Computed values of mean nearest-neighbour distance and density for crystals that contain aluminium

Calculations with PBE in SIESTA were carried out for 12 crystals that contain aluminium, and the resulting mean nearest-neighbour distance and density are tabulated below. Unlike the other columns, the mean atomic mass is obtained from the formula alone and was not calculated.

```
crystal      structure  mean atomic mass (u)  mean nearest-neighbour distance (Å)  density (g/cm³)
Hf3Ti3Al2Ni       Amm2                    88                                2.692              8.1
Nb4Al2CN         P-3m1                    56                                2.357              6.5
Ti2AlRu         P4/mmm                    56                                2.695              6.0
Al4SbP3          P-43m                    40                                2.454              2.9
TiAlW4            Cmmm                   135                                2.722             14.0
Al2PCl          Pmn2_1                    30                                2.280              1.9
LaAlO3            Imma                    43                                2.038              6.3
Hf4ZnAl6Ag        C2/m                    87                                2.771              8.3
Al6Ni           I4/mmm                    32                                2.678              3.5
TiAlW4            Cmme                   135                                2.724             14.0
LiAlO2            P3m1                    16                                1.787              2.7
La2Al8Ni        P4/mmm                    50                                2.832              4.2
```

Of the crystals listed, La2Al8Ni has the largest mean nearest-neighbour distance (2.832 Å), while LiAlO2 has the smallest mean nearest-neighbour distance (1.787 Å). A tendency can be seen in the table: where the mean atomic mass is higher, the mean nearest-neighbour distance is usually larger too. If Hf3Ti3Al2Ni is compared with La2Al8Ni, the tendency is seen to be reversed. The mean atomic mass of Hf3Ti3Al2Ni (88 u) is higher than that of La2Al8Ni (50 u), whereas its mean nearest-neighbour distance (2.692 Å) is smaller than that of La2Al8Ni (2.832 Å).